For 11 films that contain vanadium we have calculated the density of states near the Fermi level and net spin moment per atom with r2SCAN, using the unnamed code, and the results are collected in the following table. Before these calculations were made, the structures were relaxed with PBEsol, a different method.

| crystal | crystal structure | film | DOS within 0.2 eV of the Fermi level (states/eV per atom) | net moment per atom (μB) |
|---|---|---|---|---|
| Ta2Nb3VC3(11-20) | – | 9 Å, V at the surface | 0.430 | 0.2 |
| V2Mn5Fe3B10(100) | – | 7 Å, V at the surface | 0.389 | 1.0 |
| TiVGe4(110) | F222 | 8.5 Å | 0.456 | 0.2 |
| ScVSn2(100) | Pmn2_1 | 4.2 Å | 0.714 | 0.8 |
| Zr2Ti2VN5(010) | Imm2 | 4.4 Å | 0.509 | 0.1 |
| VCo6Ge6(10-11) | P6/mmm | 3.7 Å | 0.656 | 0.8 |
| Sr2VO4(001) | I4/mmm | 12.6 Å | 0.330 | 0.1 |
| Li4VNiO4F2(100) | – | 9 Å, Ni at the surface | 0.161 | 0.2 |
| NbVO4(110) | I4_1md | 9.4 Å | 0.244 | 0.3 |
| VO2(100) | P4_2/mnm | 9.1 Å | 0.323 | 0.3 |
| NbVSe4(001) | P2_1/c | 8.6 Å | 0.394 | 0.2 |

For the crystals at hand, the density of states near the Fermi level does not follow the net spin moment per atom in any recognisable way. The highest density of states near the Fermi level in the table belongs to ScVSn2(100) (0.714 states/eV per atom), the lowest to Li4VNiO4F2(100) (0.161 states/eV per atom).